The calculated ionisation energy and band gap of a set of films that contain silicon

Using HSE06@PBE in GPAW, we calculated the ionisation energy and band gap of 10 films that contain silicon, and the results are collected in the table below. The structures used here come from an earlier relaxation with PBEsol, a different method from the one used for the values.

```
crystal         crystal structure                    film  ionisation energy (eV)  band gap (eV)
SiO2(100)                       –  10 Å, O at the surface                   9.977          6.575
MgSiAs2(110)                I-42d                   8.4 Å                   5.589          1.534
ZnSiN2(010)                Pna2_1                   9.4 Å                   7.114          3.965
Si3Ge(100)                 Pmn2_1         3.9 Å, H-capped                   5.437          2.829
Mg2Si(110)           antifluorite                  11.2 Å                   4.236          0.736
MgSiN2(11-20)                 R3m                   6.2 Å                   5.843          2.979
SiGeO4(010)                    Pc                  21.2 Å                   9.393          4.887
SnSiO4(010)                  Cmmm                   9.7 Å                   8.299          3.041
HfSiO4(100)                Pmn2_1                   7.5 Å                   7.429          5.157
CaLi2SiO4(100)              I-42m                  12.6 Å                   8.212          5.636
```

The band gap and the ionisation energy move together for most of these crystals, a larger band gap generally coming with a higher ionisation energy. One pair that breaks the pattern is HfSiO4(100) and SnSiO4(010). Although HfSiO4(100) has a larger band gap (5.157 eV, compared with 3.041 eV for SnSiO4(010)), its ionisation energy is lower (7.429 eV, compared with 8.299 eV).

The same thing happens with CaLi2SiO4(100) and SiGeO4(010), whose band gaps are 5.636 eV and 4.887 eV respectively. Despite the larger band gap, CaLi2SiO4(100) ends up with an ionisation energy of 8.212 eV, which is lower than the 9.393 eV of SiGeO4(010). Among the 5 crystals that contain oxygen, the mean ionisation energy comes to 8.662 eV, whereas the other crystals average 5.644 eV.